For 10 crystals that contain germanium, the density of states near the Fermi level and Fermi velocity were calculated with PBE in SIESTA 5.4.2, and the results are collected below. All structures had been relaxed with PBEsol before the properties were calculated with a different method. Only the mean atomic mass is not a calculated result. It is obtained from the formula.

```
crystal	mean atomic mass (u)	DOS within 0.2 eV of the Fermi level (states/eV per atom)	mean Fermi velocity (×10⁵ m/s)
TaNiGe2 (I4/mmm)	96.23	0.875	2.63
ZnCo2Ge (Heusler)	63.97	0.655	2.60
ZrGeSnC (P3m1)	73.64	0.528	3.57
BeCo2Ge (Heusler)	49.88	0.498	2.87
TaGeSnC (P3m1)	96.08	0.497	4.47
MgScGe2 (Amm2)	53.63	0.452	4.35
GeSnPbC (P3m1)	102.64	0.449	7.30
GeSn (I-4m2)	95.67	0.422	12.68
W2SiGe (P-6m2)	117.10	0.322	4.73
MnCo2Ge (Heusler)	61.36	0.313	5.18
```

Of the crystals in the table, TaNiGe2 has the highest density of states near the Fermi level, at 0.875 states/eV per atom, while MnCo2Ge has the lowest, at 0.313 states/eV per atom. The Fermi velocity and the density of states near the Fermi level largely run against each other: a higher Fermi velocity usually comes with a lower density of states near the Fermi level. Not every pair fits, however. Compared with W2SiGe, GeSnPbC has the higher Fermi velocity, 7.30 ×10⁵ m/s against 4.73 ×10⁵ m/s, and still its density of states near the Fermi level of 0.449 states/eV per atom is higher than the 0.322 states/eV per atom of W2SiGe. GeSn and MnCo2Ge likewise break the trend: GeSn has the higher Fermi velocity (12.68 ×10⁵ m/s against 5.18 ×10⁵ m/s), yet its density of states near the Fermi level of 0.422 states/eV per atom is higher than the 0.313 states/eV per atom found for MnCo2Ge.